### Computed values of mean nearest-neighbour distance and density for crystals that contain nickel

The table below lists the mean nearest-neighbour distance and density of 16 crystals that contain nickel, as calculated with SevenNet-l3i5 in SevenNet. It should be kept in mind that the mean atomic mass depends only on the formula and is not a computed result.

| crystal | structure | mean nearest-neighbour distance (Å) | density (g/cm³) | mean atomic mass (u) |
|---|---|---|---|---|
| NiF2 | rutile | 2.0251 | 4.66 | 32 |
| Co2Ni3Si10 | R-3m | 2.3046 | 4.85 | 38 |
| VNiSi | half-Heusler | 2.3704 | 5.58 | 46 |
| SrNi2As2 | I4/mmm | 2.5601 | 6.54 | 71 |
| V6NiGe | Pm-3 | 2.4074 | 6.89 | 55 |
| YNi2 | cubic Laves | 2.6852 | 7.40 | 69 |
| Fe3NiN | Pm-3m | 2.0430 | 7.43 | 48 |
| Al6NiRh2Ru3 | Immm | 2.5740 | 7.57 | 61 |
| Fe3NiAs4 | Pm | 2.3159 | 8.10 | 66 |
| ZrNi5 | F-43m | 2.4910 | 8.51 | 64 |
| FeCoNiPd | P2/m | 2.5753 | 9.41 | 70 |
| Ni3Sb | P6_3/mmc | 2.5929 | 9.58 | 74 |
| Ni2Pd | Immm | 2.5369 | 9.88 | 75 |
| FeCoNiPt | P2/m | 2.5540 | 12.31 | 92 |
| FeCoNiPt | Pmmm | 2.5524 | 12.48 | 92 |
| FeNiPt2 | P2/m | 2.6564 | 15.16 | 126 |

At one end of the range lies FeNiPt2, whose density of 15.16 g/cm³ is the highest in the table. At the other end lies NiF2, with 4.66 g/cm³. As a rule, though not without exceptions, the mean atomic mass is higher for those crystals whose density is higher.

The trend does not hold for Al6NiRh2Ru3 and SrNi2As2: although Al6NiRh2Ru3 has the higher density of the two (7.57 g/cm³ against 6.54 g/cm³), its mean atomic mass of 61 u is lower than the 71 u of SrNi2As2. The lower density of SrNi2As2 compared with Al6NiRh2Ru3 is accounted for entirely by the room its atoms take up, with a volume per atom of 18.0 Å³ against 13.3 Å³. The heavier atoms of SrNi2As2 are outweighed by this difference in volume. Averaged over the 3 crystals that contain platinum, the density comes to 13.32 g/cm³, against 7.42 g/cm³ for the crystals that do not.